Calculated values of ionisation energy and surface energy follow for 8 films that contain gallium. Method: LDA. Program: VASP.

| crystal | crystal structure | film | ionisation energy (eV) | surface energy (J/m²) |
|---|---|---|---|---|
| GaTlSe2(100) | I4/mcm | 3.9 Å | 5.69 | 0.33 |
| Ga2InAs3(100) | Imm2 | 6.1 Å | 5.15 | 0.77 |
| Ga3SbP2(11-20) | P3m1 | 6.0 Å | 5.29 | 0.78 |
| GaAlAs2(11-20) | R3m | 10.0 Å | 5.32 | 0.86 |
| Li3AlGa2O6(100) | C2/m | 12.9 Å | 5.50 | 1.92 |
| LiGaO2(11-20) | R-3m | 4.3 Å | 5.75 | 1.96 |
| AlGaO3(11-20) | R3c | 7.3 Å | 7.34 | 2.05 |
| GaN(110) | zinc blende | 7.9 Å | 6.02 | 2.19 |

GaN(110) has the highest surface energy in the table, at 2.19 J/m², and GaTlSe2(100) the lowest, at 0.33 J/m². The tendency is for the ionisation energy to be higher in crystals whose surface energy is higher. Ga3SbP2(11-20) goes against this. Its surface energy is higher than that of GaTlSe2(100) (0.78 J/m² against 0.33 J/m²), yet its ionisation energy is lower (5.29 eV against 5.69 eV).